# Results for crystals that contain lanthanum: minimum optical phonon frequency, maximum zone-centre phonon frequency without LO shift, volume per atom and density

For 9 crystals that contain lanthanum, we calculated the minimum optical phonon frequency, maximum zone-centre phonon frequency without LO shift, volume per atom and density with SevenNet-0, using SevenNet 0.13.0. The results are collected in the table below.

| crystal | structure | min. optical phonon at Γ (cm⁻¹) | max. phonon at Γ, no LO shift (cm⁻¹) | volume per atom (Å³) | density (g/cm³) |
|---|---|---|---|---|---|
| LaTiTeO2 | P4/mmm | −416.17 | 343.93 | 18.677 | 6.159 |
| La2PdSiO6 | P4/mmm | −246.48 | 919.33 | 12.305 | 6.860 |
| LaSc2FeO6 | R32 | −196.42 | 663.80 | 12.804 | 4.937 |
| LaYSc2O6 | R32 | −153.47 | 659.52 | 13.215 | 5.199 |
| La2YAl3O9 | Cmmm | −102.82 | 760.18 | 10.809 | 6.059 |
| La2FeMoSn2 | P-4m2 | −43.09 | 181.67 | 25.489 | 7.242 |
| CaLa2Cu2O6 | I4/mmm | 29.30 | 599.05 | 13.067 | 6.250 |
| La2LuYO6 | P3m1 | 53.37 | 552.28 | 14.853 | 7.129 |
| LaLuO3 | P3m1 | 88.93 | 515.48 | 14.756 | 8.145 |

Of all the entries, La2FeMoSn2 reaches the largest volume per atom (25.489 Å³), while La2YAl3O9 has the smallest volume per atom (10.809 Å³). Crystals with a larger volume per atom mostly show a lower maximum zone-centre phonon frequency without LO shift, although not every pair need follow this. One exception is given by La2PdSiO6 and La2YAl3O9: the volume per atom is larger for La2PdSiO6 (12.305 Å³) than for La2YAl3O9 (10.809 Å³), while the maximum zone-centre phonon frequency without LO shift is higher for La2PdSiO6 (919.33 cm⁻¹) than for La2YAl3O9 (760.18 cm⁻¹).

In the table of phonon frequencies, a negative value stands for an imaginary mode. Where such a value appears, the structure is not stable as given.